## Density, formation energy and lattice parameter a of crystals of space group R3m

For 8 crystals of space group R3m, the density, formation energy and lattice parameter a were calculated with revPBE+D3 in SIESTA 5.4.2 and collected in the table below.

<table>
<tr><th>crystal</th><th>density (g/cm³)</th><th>formation energy (eV/atom)</th><th>a (Å)</th></tr>
<tr><td>BiSb3Te6</td><td>6.624</td><td>−0.1732</td><td>4.39</td></tr>
<tr><td>HgCdTe2</td><td>6.637</td><td>−0.1980</td><td>4.66</td></tr>
<tr><td>BiSbTe2S</td><td>6.600</td><td>−0.2223</td><td>4.31</td></tr>
<tr><td>BiSb3Se6</td><td>6.181</td><td>−0.3218</td><td>4.14</td></tr>
<tr><td>BiSb3S6</td><td>5.100</td><td>−0.3715</td><td>3.99</td></tr>
<tr><td>Bi2Sb2Se3S3</td><td>6.220</td><td>−0.3927</td><td>4.10</td></tr>
<tr><td>HgCdSe2</td><td>6.662</td><td>−0.4009</td><td>4.37</td></tr>
<tr><td>CdHgS2</td><td>6.142</td><td>−0.5052</td><td>4.17</td></tr>
</table>

The largest lattice parameter a in the table belonged to HgCdTe2 (4.66 Å), the smallest to BiSb3S6 (3.99 Å). A larger lattice parameter a tended to go with a higher density in this table. Not every pair followed it. CdHgS2 had a larger lattice parameter a than Bi2Sb2Se3S3 (4.17 Å against 4.10 Å), but a density of 6.142 g/cm³, which was lower than the 6.220 g/cm³ of Bi2Sb2Se3S3. Averaged over the 3 crystals that contain tellurium, the lattice parameter a was 4.45 Å. For the remaining crystals the mean was 4.15 Å. For the series BiSb3S6 3.99 Å, BiSb3Se6 4.14 Å, BiSb3Te6 4.39 Å, where one element was replaced by the next heavier one in its group each time, the lattice parameter a rose throughout.